## Crystals of three elements, calculated volume per atom and density

This memo covers 9 crystals of three elements. Their volume per atom and density were calculated with VASP using PBE, and the results are tabulated below. Mean atomic mass is included for reference. It is set by the formula and is not a calculated quantity.

| crystal | structure | volume per atom (Å³) | mean atomic mass (u) | density (g/cm³) |
|---|---|---|---|---|
| Mn2RuN3 | P-6m2 | 13.82 | 42.2 | 5.07 |
| Al4RuGe | F-43m | 16.04 | 46.9 | 4.86 |
| Be3CdS4 | P3m1 | 17.07 | 33.5 | 3.25 |
| GdIrF | P4/nmm | 18.48 | 122.8 | 11.04 |
| Cd4SeS3 | P6_3mc | 27.02 | 78.1 | 4.80 |
| GaIn3As4 | P-43m | 28.10 | 89.2 | 5.27 |
| CdHg5Te6 | P4/mmm | 28.91 | 156.7 | 9.01 |
| Rb3NaO2 | P1 | 29.24 | 51.9 | 2.95 |
| In3SbAs2 | I-4m2 | 31.83 | 102.7 | 5.36 |

A higher mean atomic mass tends to go with a higher density, although not in every case. Compare Cd4SeS3 with Mn2RuN3: mean atomic mass 78.1 u against 42.2 u, density 4.80 g/cm³ against 5.07 g/cm³. Here the higher mean atomic mass comes with a lower density, contrary to the tendency.

The lower density of Cd4SeS3 follows from the space its atoms occupy. Its volume per atom is 27.02 Å³, against 13.82 Å³ for Mn2RuN3, which outweighs the higher mean atomic mass. Of the crystals listed, GdIrF has the highest density (11.04 g/cm³) and Rb3NaO2 the lowest (2.95 g/cm³).